**Computed lattice parameter a, Young's modulus and Debye temperature for crystals of space group I-43d**

The lattice parameter a, Young's modulus and Debye temperature given here for 7 crystals of space group I-43d are results of MACE-MPA-0 calculations run in MACE.

| crystal | a (Å) | Young's modulus (GPa) | elastic Debye temperature (K) |
|---|---|---|---|
| In4Si3O12 | 9.96 | 87.55 | 369.11 |
| Sn3N4 | 7.57 | 106.33 | 336.12 |
| Ge3N4 | 6.91 | 231.67 | 589.59 |
| La3Au3As4 | 9.90 | 65.81 | 190.99 |
| Si3N4 | 6.49 | 383.10 | 1035.50 |
| La3Pd3As4 | 9.71 | 44.21 | 172.29 |
| La4Sn3 | 9.79 | 58.46 | 195.73 |

Si3N4 has the highest Debye temperature in the set, 1035.50 K, while La3Pd3As4 has the lowest Debye temperature, 172.29 K. As a tendency, the Debye temperature increases with the Young's modulus. Compared with In4Si3O12, Sn3N4 goes against the tendency. Its Young's modulus is higher (106.33 GPa against 87.55 GPa), but its Debye temperature is lower (336.12 K against 369.11 K).